**A comparison of outward shift of the neighbours and maximum shift of a host atom across point defects in crystals that contain molybdenum**

The following table lists 16 point defects in crystals that contain molybdenum together with their outward shift of the neighbours and maximum shift of a host atom, values that were obtained from PET-OMAD-S calculations carried out in UPET.

```
crystal       crystal structure                                                                      defect  mean outward shift of neighbours (Å)  max. shift of a host atom (Å)
TaWMoP3                    P3m1                                          Mo-on-W antisite, cell of 24 atoms                                  0.00                           0.01
AlMo3                     Pm-3n                                         Mo-on-Al antisite, cell of 32 atoms                                  0.02                           0.02
Nb3Mo13                   Pm-3m                                  Mo vacancy (site 1 of 4), cell of 31 atoms                                 −0.03                           0.03
WMoN2                     P-6m2  Mo-on-W antisite, +1% biaxial strain in the (0001) plane, cell of 36 atoms                                  0.03                           0.03
MoSi2                    I4/mmm                                                Mo vacancy, cell of 26 atoms                                 −0.03                           0.03
TiMoN2                    P-3m1                                         Ti-on-Mo antisite, cell of 36 atoms                                 −0.03                           0.04
W4MoN5                    P-6m2                                   N vacancy (site 3 of 3), cell of 39 atoms                                 −0.06                           0.06
MoB2                       R-3m                                                Mo vacancy, cell of 23 atoms                                 −0.03                           0.06
W2MoSi6                    C222                                         Si-on-Mo antisite, cell of 36 atoms                                  0.00                           0.06
NbCr2Al2MoC2               P3m1                         C vacancy (next to 3 Cr and 3 Mo), cell of 31 atoms                                 −0.06                           0.07
Al5Mo                      R-3c                Mo-on-Al antisite (next to 10 Al and 2 Mo), cell of 48 atoms                                 −0.02                           0.13
Al2Mo                    P4/mmm                                         Al-on-Mo antisite, cell of 36 atoms                                  0.03                           0.13
TaMoN2                     P3m1                                  Mo vacancy (site 2 of 2), cell of 31 atoms                                  0.02                           0.15
W2MoSi4Ge2                 Imm2                                                Ge vacancy, cell of 26 atoms                                 −0.01                           0.16
AlMoB                      Cmcm                                                Mo vacancy, cell of 29 atoms                                 −0.02                           0.17
HfMoN2                    P-6m2                                         Mo-on-Hf antisite, cell of 32 atoms                                 −0.05                           0.20
```

Within this set, the Mo-on-Hf antisite in HfMoN2 has the largest maximum shift of a host atom, at 0.20 Å, whereas the Mo-on-W antisite in TaWMoP3 has the smallest maximum shift of a host atom, at 0.01 Å. No clear relation between the maximum shift of a host atom and the outward shift of the neighbours emerges from these results.